Calculated defect formation energy, maximum shift of a host atom, gap between filled and empty levels and outward shift of the neighbours for point defects in crystals that contain sulfur

The table below lists the defect formation energy, maximum shift of a host atom, gap between filled and empty levels and outward shift of the neighbours of 11 point defects in crystals that contain sulfur, all calculated with PBEsol in VASP.

```
crystal	crystal structure	defect	defect formation energy (eV)	max. shift of a host atom (Å)	gap between filled and empty levels (eV)	mean outward shift of neighbours (Å)
In2SeS	–	S vacancy, sheet, cell of 35 atoms	2.420	0.28	0.931	-0.249
Mg3Zn5S8	Pm	S vacancy (site 6 of 8), cell of 31 atoms	3.879	0.58	1.475	-0.168
Zn3Cd3Se5S	P3m1	S-on-Se antisite (site 2 of 5), cell of 36 atoms	-0.260	0.10	0.606	-0.092
Zn6TeSe3S2	Pm	S vacancy (site 2 of 2), cell of 23 atoms	3.695	0.71	0.878	-0.057
Sn2SO3	R-3m	S-on-Sn antisite (6-fold site), cell of 24 atoms	3.718	0.50	1.666	-0.018
ZrHf2Se3S3	–	Zr-on-Hf antisite (next to 5 S and 1 Se), sheet, cell of 27 atoms	0.057	0.03	0.562	0.021
Pb4SeS3	R-3m	Se-on-S antisite (site 1 of 2), cell of 32 atoms	0.064	0.06	0.154	0.052
ZnCo2S4	spinel	S vacancy, cell of 27 atoms	2.453	0.18	0.231	0.057
NaS	P6_3/mmc	Na vacancy (site 1 of 2), +1% biaxial strain in the (0001) plane, cell of 31 atoms	2.503	0.16	0.000	0.087
K2S	antifluorite	K vacancy, cell of 23 atoms	2.842	0.18	0.000	0.125
ZnCd2Te2S	P3m1	Cd-on-Zn antisite, cell of 24 atoms	0.119	0.19	0.217	0.129
```

Crystals with a larger maximum shift of a host atom tend to have a higher defect formation energy as well, though the trend is not strict. One pair that goes against the trend is the Cd-on-Zn antisite in ZnCd2Te2S and the Na vacancy in NaS. The maximum shift of a host atom is 0.19 Å for the Cd-on-Zn antisite in ZnCd2Te2S and 0.16 Å for the Na vacancy in NaS, while the defect formation energy is 0.119 eV and 2.503 eV, so the defect formation energy of the Cd-on-Zn antisite in ZnCd2Te2S is lower despite its larger maximum shift of a host atom. The S vacancy in In2SeS and the K vacancy in K2S also go against the trend: the S vacancy in In2SeS has the larger maximum shift of a host atom (0.28 Å against 0.18 Å), yet its defect formation energy is lower, at 2.420 eV compared with 2.842 eV for the K vacancy in K2S. The maximum shift of a host atom spans from 0.03 Å for the Zr-on-Hf antisite in ZrHf2Se3S3 up to 0.71 Å for the S vacancy in Zn6TeSe3S2.

Each defect is neutral, and its energy is computed for atoms exchanged with the pure elements.